The following table gives calculated values of band gap, surface energy and maximum atomic spin moment for 7 films that contain oxygen. All values were obtained with r2SCAN in the unnamed plane-wave code.

```
crystal,crystal structure,film,band gap (eV),surface energy (J/m²),max. spin moment of an atom (μB)
Sr2CrO4(001),I4/mmm,18.8 Å,0.0,0.7,1.662
VO2(101),P4_2/mnm,9.5 Å,0.0,1.0,1.290
Ba2FeBiO6(110),Fm-3m,11.7 Å,0.0,0.8,2.871
Mn2ZnO6(10-10),P-31m,12.4 Å,0.0,0.3,2.434
Ba3IrO6(010),C2/m,12.0 Å,0.5,0.8,1.355
MgVO3(010),Cmcm,20.3 Å,1.5,0.9,0.801
Zn2CuAs2O8(001),P-1,12.6 Å,1.7,0.4,0.682
```

Within this set of crystals, the surface energy does not appear to depend on the maximum atomic spin moment in any systematic way. The surface energy is highest for VO2(101), at 1.0 J/m², and lowest for Mn2ZnO6(10-10), at 0.3 J/m².